## Crystals of space group P2/m that contain fluorine: lattice parameter b, density, lattice parameter c and volume per atom

The numbers below are calculated, not measured. They give lattice parameter b, density, lattice parameter c and volume per atom for 8 crystals of space group P2/m that contain fluorine, from SevenNet-0 runs in SevenNet 0.13.0.

<table>
<tr><th>crystal</th><th>b (Å)</th><th>density (g/cm³)</th><th>c (Å)</th><th>volume per atom (Å³)</th></tr>
<tr><td>ZnCo3F8</td><td>3.1963</td><td>4.5</td><td>9.61</td><td>12.2</td></tr>
<tr><td>Mn2ZnCoF8</td><td>3.2738</td><td>4.1</td><td>9.79</td><td>13.0</td></tr>
<tr><td>Mn3ZnF8</td><td>3.3062</td><td>3.9</td><td>9.87</td><td>13.4</td></tr>
<tr><td>Y4N3F3</td><td>3.7043</td><td>5.0</td><td>6.31</td><td>15.0</td></tr>
<tr><td>NaLiSc2F8</td><td>3.7536</td><td>3.1</td><td>6.44</td><td>12.2</td></tr>
<tr><td>CsRbBi2F8</td><td>4.2188</td><td>5.6</td><td>8.00</td><td>19.6</td></tr>
<tr><td>Y4P3F3</td><td>4.2573</td><td>3.8</td><td>9.03</td><td>22.2</td></tr>
<tr><td>Y4As3F3</td><td>4.3220</td><td>4.5</td><td>9.20</td><td>23.6</td></tr>
</table>

The largest lattice parameter b in the table belongs to Y4As3F3 (4.3220 Å). The smallest belongs to ZnCo3F8 (3.1963 Å). Lattice parameter b and volume per atom tend to go together. Where the lattice parameter b is larger, the volume per atom is usually larger too. It doesn't hold for every pair. NaLiSc2F8 has a lattice parameter b of 3.7536 Å and Mn3ZnF8 one of 3.3062 Å. Still, the volume per atom of NaLiSc2F8 (12.2 Å³) is smaller than that of Mn3ZnF8 (13.4 Å³). Group the crystals by whether they contain zinc. The 3 that do have a mean lattice parameter b of 3.2588 Å. The others come to 4.0512 Å. The series Y4N3F3 3.7043 Å, Y4P3F3 4.2573 Å, Y4As3F3 4.3220 Å changes just one element, down a group. The lattice parameter b goes up each time.